**Change in volume per atom and distance to the site's neighbours of point defects in crystals that contain indium**

The table contains 9 point defects in crystals that contain indium together with their change in volume per atom and distance to the site's neighbours, which were calculated with PBEsol in GPAW.

\begin{tabular}{lrrrr}
\hline
crystal & crystal structure & defect & change in volume (\%) & mean distance to neighbours (Å) \\
\hline
InAs & zinc blende & 25\% Pb & 5.682 & 2.7727 \\
In5SbAs4 & Cm & 20\% Pb & 4.645 & 2.7931 \\
AlInP2 & R3m & Sn-doped, cell of 28 atoms & 2.466 & 2.6647 \\
GaInS3 & R32 & 25\% Ge & 1.241 & 2.5275 \\
Ga5InSb4As2 & P3m1 & Se-doped, cell of 36 atoms & 0.969 & 2.6522 \\
Ga2In2SbAs3 & R3m & Mg-doped, cell of 32 atoms & -0.485 & 2.5630 \\
In2Pt & antifluorite & 12.5\% Mg & -0.747 & 2.7490 \\
Ga2InAs3 & Cmc2\_1 & Zn-doped, cell of 24 atoms & -0.889 & 2.4334 \\
InCuF4 & C2/m & Ge-doped, cell of 30 atoms & -2.931 & 2.2186 \\
\hline
\end{tabular}

The largest distance to the site's neighbours in the table was found for In5SbAs4 with 20% Pb, at 2.7931 Å, while the smallest distance to the site's neighbours was that of Ge-doped InCuF4, at 2.2186 Å. When the crystals were compared, those with a larger change in volume per atom mostly also had a larger distance to the site's neighbours. The trend was broken by GaInS3 with 25% Ge and In2Pt with 12.5% Mg: although the change in volume per atom of GaInS3 with 25% Ge (1.241 %) was larger than that of In2Pt with 12.5% Mg (-0.747 %), its distance to the site's neighbours (2.5275 Å) was smaller than that of In2Pt with 12.5% Mg (2.7490 Å).